Listed below are 19 crystals that contain indium together with their minimum direct gaps, as calculated in SIESTA at the PBE level. Before these calculations, the structures were relaxed using PBEsol, which is not the method used for the values here. Unlike the other columns, the mean atomic mass is fixed by the formula and was not computed.

```
crystal,structure,minimum direct gap (eV),mean atomic mass (u)
Al3InN4,Pm-3m,3.257,31.47
InSe,Pnnm,1.205,96.90
GaIn2P3,I-4m2,0.988,65.38
ScInTl2F6,Fm-3m,2.328,68.25
YAlInN3,P3m1,1.994,45.45
Ba2TaInO6,P4/mmm,1.965,66.64
AlGaIn2N4,I-4,1.154,47.80
AlIn2N3,Cmc2_1,1.143,49.77
GaIn2N3,Cmc2_1,0.441,56.90
InTl2BiF6,Fm-3m,1.407,84.65
Sc3InN4,P4/mmm,0.284,38.21
YSc2In2N5,Immm,1.229,47.85
YAlInN3,Imm2,1.365,45.45
GaInO3,C2/m,1.671,46.51
Al3InCd2O8,Cm,1.268,39.18
Ba3In2O6,I4/mmm,1.545,67.06
YScInN3,Imm2,1.500,48.45
Sc2InN3,P2_1/m,1.301,41.13
LaIn2BiO6,R32,2.027,67.35
```

The largest minimum direct gap in the table belongs to Al3InN4, at 3.257 eV, and the smallest to Sc3InN4, at 0.284 eV. In this table there is no clear relation between the minimum direct gap and the mean atomic mass. Compare InSe and YSc2In2N5: their minimum direct gaps are almost equal, at 1.205 eV and 1.229 eV, whereas their mean atomic masses differ markedly, at 96.90 u and 47.85 u.